Crystals of two elements: minimum direct gaps

This exercise uses 11 crystals of two elements. Their minimum direct gaps come from calculations with AM05 in VASP. Before these calculations, the structures had been relaxed with PBEsol. The mean atomic mass does not come from the calculations. It is found from the formula alone.

| crystal | structure | mean atomic mass (u) | minimum direct gap (eV) |
|---|---|---|---|
| NaH | rock salt | 12.0 | 4.57 |
| SiC | R3m | 20.0 | 3.04 |
| ZrS2 | P2_1/c | 51.8 | 0.87 |
| SnC | zinc blende | 65.4 | 0.87 |
| CaCl2 | Pnnm | 37.0 | 5.48 |
| SiO2 | P6_3/mmc | 20.0 | 5.65 |
| In2O3 | Ia-3 | 55.5 | 1.13 |
| In2S3 | R-3c | 65.2 | 0.75 |
| HgN2 | C2/m | 76.2 | 1.05 |
| SiGe | Cm | 50.4 | 0.72 |
| Ge3N4 | P31c | 39.1 | 2.36 |

Sort the crystals by mean atomic mass. The minimum direct gap then mostly falls. So a higher mean atomic mass tends to mean a smaller minimum direct gap. Not every pair follows the trend. Take HgN2 and SiGe, with a mean atomic mass of 76.2 u and 50.4 u. The minimum direct gap values are 1.05 eV and 0.72 eV. So the minimum direct gap of HgN2 is larger, against the trend. SiO2 has the largest minimum direct gap in the table, 5.65 eV. The smallest minimum direct gap belongs to SiGe, with 0.72 eV.